Band gaps of crystals that contain indium

Calculations with WC in ABINIT 10.8.3 give the band gaps of the 15 crystals that contain indium shown in the table. Structural relaxation was carried out separately, with r2SCAN, prior to these calculations. The mean atomic mass is not a result of the calculations. It follows directly from the chemical formula.

```
crystal	structure	band gap (eV)	mean atomic mass (u)
VInO4	P2/c	1.69	38.29
Be2InCuS4	I-42m	1.57	40.58
Al2InP2N	Imm2	0.85	40.79
YSc2InN4	I-4m2	0.72	43.71
Rb2KInF6	Fm-3m	5.50	43.88
Sc2AlIn3N6	P2/m	0.89	45.45
YAlInN3	Imm2	1.30	45.45
ScInN2	Pmn2_1	1.50	46.95
AlInS3	R3c	1.46	47.60
Al2InAsP2	Imm2	1.13	50.94
AlGa2In3P6	Pm	1.01	58.06
Al2InSbP2	Imm2	0.24	58.75
InCuSeS	Pmm2	0.00	72.35
InCuSe2	P-4m2	0.00	84.08
InCuTe2	P-4m2	0.00	108.39
```

With mean atomic mass values of 43.71 u and 43.88 u, YSc2InN4 and Rb2KInF6 are almost equal in this respect. Their band gaps, 0.72 eV and 5.50 eV, differ clearly. In general, the higher the mean atomic mass, the smaller the band gap, although the trend is not strict. The trend does not hold for every pair. ScInN2 has the higher mean atomic mass (46.95 u against 40.79 u), yet its band gap is larger than that of Al2InP2N (1.50 eV against 0.85 eV).